Calculated with RPBE in GPAW, the formation energy, mean nearest-neighbour distance and density of 8 crystals of three elements are collected in the table below. The mean atomic mass is not a calculated result but follows from the formula. RPBE usually gives volumes slightly larger than measured, and so densities slightly too low.

<table>
<tr><th>crystal</th><th>structure</th><th>formation energy (eV/atom)</th><th>mean nearest-neighbour distance (Å)</th><th>density (g/cm³)</th><th>mean atomic mass (u)</th></tr>
<tr><td>TaWGe4</td><td>P4/mmm</td><td>−0.03</td><td>2.75</td><td>11.22</td><td>109.22</td></tr>
<tr><td>Ta2NbC3</td><td>I4/mmm</td><td>−0.65</td><td>2.23</td><td>11.93</td><td>81.81</td></tr>
<tr><td>PdRuGe2</td><td>Pmn2_1</td><td>−0.35</td><td>2.51</td><td>9.19</td><td>88.19</td></tr>
<tr><td>Al5GaP6</td><td>Pmm2</td><td>−0.59</td><td>2.40</td><td>2.52</td><td>32.54</td></tr>
<tr><td>InAlN2</td><td>R-3m</td><td>−0.12</td><td>2.17</td><td>6.46</td><td>42.45</td></tr>
<tr><td>LaYO3</td><td>P3m1</td><td>−3.26</td><td>2.35</td><td>5.84</td><td>55.16</td></tr>
<tr><td>Na2PdH4</td><td>I4/mmm</td><td>−0.21</td><td>1.92</td><td>2.62</td><td>22.35</td></tr>
<tr><td>AlIn3O6</td><td>R3</td><td>−1.68</td><td>2.04</td><td>6.34</td><td>46.74</td></tr>
</table>

The largest mean nearest-neighbour distance in the table belongs to TaWGe4, at 2.75 Å, and the smallest to Na2PdH4, at 1.92 Å. The mean nearest-neighbour distance and the mean atomic mass mostly rise together across the table. Compare Al5GaP6 with Ta2NbC3: the mean nearest-neighbour distance is 2.40 Å against 2.23 Å, while the mean atomic mass is 32.54 u against 81.81 u, so Al5GaP6 has the lower mean atomic mass despite the larger mean nearest-neighbour distance.